Consider 11 point defects in crystals that contain molybdenum. For each of them, change in volume per atom and distance to the site's neighbours were calculated with PBE, using Quantum ESPRESSO, and the results are collected in the table.

```
crystal,crystal structure,defect,change in volume (%),mean distance to neighbours (Å)
RuMoN2,P6_3/mmc,25% Sn,8.3,2.712
WMo7N8,P2/m,12.5% O,0.8,2.258
MoSiGe,I4mm,20% W,0.1,2.680
W3Mo,R-3m,"12.5% Cr, +1% biaxial strain in the (0001) plane",-0.5,2.737
NbW2Mo3C6,P3m1,5.56% B,0.5,2.252
AlRu2Mo,Heusler,"In-doped, cell of 32 atoms",1.4,2.726
MoSiC2,R3m,"N-doped, cell of 28 atoms",-0.9,1.845
TaMoN,P4/nmm,"O-doped, cell of 24 atoms",0.3,2.272
TiMo3N4,P-3m1,"25% B, +2% biaxial strain in the (0001) plane",1.9,2.233
NbAlMoC,P-6m2,12.5% Cd,1.3,3.011
MoSi2,Fmmm,"V-doped, +0.75% biaxial strain in the (110) plane, cell of 27 atoms",-0.3,2.607
```

- At the top of the range stands NbAlMoC with 12.5% Cd, with a distance to the site's neighbours of 3.011 Å. At the bottom stands N-doped MoSiC2, with 1.845 Å.
- If the crystals are sorted by distance to the site's neighbours, the change in volume per atom column does not follow in any clear way.
- Both RuMoN2 with 25% Sn and MoSiGe with 20% W have close values of distance to the site's neighbours (2.712 Å and 2.680 Å), yet RuMoN2 with 25% Sn has a change in volume per atom of 8.3 % and MoSiGe with 20% W one of 0.1 %.